Calculated mean nearest-neighbour distance and density for crystals that contain oxygen

The table below lists the mean nearest-neighbour distance and density of 14 crystals that contain oxygen, calculated with PET-MAD-S 1.6 in UPET 0.3.1. No calculation is needed for the mean atomic mass, which is fixed by the formula of each crystal.

```
crystal                    mean atomic mass (u)  mean nearest-neighbour distance (Å)  density (g/cm³)
Sr2SeO (R-3m)                                68                               2.7822            4.833
BaSrZr2O6 (Fm-3m)                            50                               2.2601            5.746
Ba2LaTaO6 (C2/m)                             69                               2.1789            7.097
NaTaO3 (cubic perovskite)                    50                               2.1366            6.807
Ba2SrTi3O9 (P4mm)                            43                               2.0803            5.706
GeO2 (fluorite)                              35                               2.0615            6.440
Cd3TeO6 (P2_1/c)                             56                               2.0318            7.422
TaNb2GeO8 (Pmm2)                             47                               2.0313            7.292
TaAlO4 (P-4m2)                               45                               1.9011            7.644
GeSnO4 (I4_1/a)                              43                               1.8274            6.810
Ta2NbAsO10 (Amm2)                            49                               1.8104            5.144
Li8SiGeO8 (Amm2)                             16                               1.8026            2.855
Ge2N2O (Cmc2_1)                              38                               1.7836            4.572
LiBO2 (I-42d)                                12                               1.5978            2.900
```

Where a crystal has a larger mean nearest-neighbour distance than another, its mean atomic mass is in most cases higher as well. Exceptions exist, such as GeO2 compared with Ta2NbAsO10. The mean nearest-neighbour distance of GeO2 (2.0615 Å) is larger than that of Ta2NbAsO10 (1.8104 Å), but its mean atomic mass (35 u) is lower than 49 u. A further exception is found for Ba2SrTi3O9 and TaNb2GeO8: Ba2SrTi3O9 has the larger mean nearest-neighbour distance of the two (2.0803 Å against 2.0313 Å), yet its mean atomic mass is lower (43 u against 47 u). Of all entries, Sr2SeO has the largest mean nearest-neighbour distance, at 2.7822 Å, while LiBO2 has the smallest mean nearest-neighbour distance, at 1.5978 Å. The mean atomic mass of GeSnO4 (43 u) and that of Li8SiGeO8 (16 u) differ clearly, even though their mean nearest-neighbour distance is almost the same (1.8274 Å and 1.8026 Å).